## Calculated density of states near the Fermi level and lattice parameter a of crystals of space group P4/mmm that contain sulfur

For 14 crystals of space group P4/mmm that contain sulfur, the table gives the density of states near the Fermi level and lattice parameter a obtained from PBE calculations in SIESTA.

| crystal | DOS within 0.2 eV of the Fermi level (states/eV per atom) | a (Å) |
|---|---|---|
| ZnHgS2 | 0.253 | 3.8239 |
| TlCu4S3 | 0.488 | 3.8946 |
| NaCu4S3 | 0.428 | 3.8363 |
| MgHgS2 | 0.182 | 3.8574 |
| LaTiSO2 | 0.389 | 4.0094 |
| YTiSO2 | 0.330 | 3.8914 |
| CuBiS2 | 0.351 | 3.9752 |
| Na4Mg2CS2 | 0.397 | 4.6904 |
| K4Cd2CS2 | 0.512 | 5.0149 |
| BeHgS2 | 0.213 | 3.7325 |
| Cd2Hg2SO3 | 0.100 | 3.5852 |
| KCu4S3 | 0.476 | 3.9102 |
| RbCu4S3 | 0.504 | 3.9550 |
| CsCu4S3 | 0.525 | 3.9921 |

In general, a higher density of states near the Fermi level goes with a larger lattice parameter a in this table. The tendency does not hold for TlCu4S3 and LaTiSO2. Of the two, TlCu4S3 has the higher density of states near the Fermi level (0.488 states/eV per atom against 0.389 states/eV per atom), while its lattice parameter a is smaller: 3.8946 Å against 4.0094 Å. Nearly equal in density of states near the Fermi level, at 0.512 states/eV per atom and 0.504 states/eV per atom, K4Cd2CS2 and RbCu4S3 still differ clearly in lattice parameter a, at 5.0149 Å and 3.9550 Å. The lattice parameter a ranges from 3.5852 Å for Cd2Hg2SO3 to 5.0149 Å for K4Cd2CS2.